### Crystals of space group P4/mmm that contain arsenic: calculated elastic constant C33 and elastic constant C13

The table below lists the elastic constant C33 and elastic constant C13 of 8 crystals of space group P4/mmm that contain arsenic, calculated with PET-MAD-S 1.6 in UPET.

| crystal | C33 (GPa) | C13 (GPa) |
|---|---|---|
| CsMg4AsN2 | 70 | 5 |
| Cs2AgAsCl6 | 36 | 13 |
| CsCd4AsN2 | 65 | 16 |
| ScAs2S4I | 70 | 33 |
| AlTlAs2 | 59 | 34 |
| Al2SbAs | 150 | 36 |
| GaAs | 77 | 43 |
| InPt6As | 229 | 164 |

At the two ends of the elastic constant C33 range stand InPt6As, at the top with 229 GPa, and Cs2AgAsCl6, at the bottom with 36 GPa. Where the elastic constant C33 is higher, the elastic constant C13 is usually higher too. The rule does not hold for every pair. Although CsMg4AsN2 has the higher elastic constant C33 (70 GPa, compared with 59 GPa for AlTlAs2), its elastic constant C13 of 5 GPa is lower than the 34 GPa of AlTlAs2.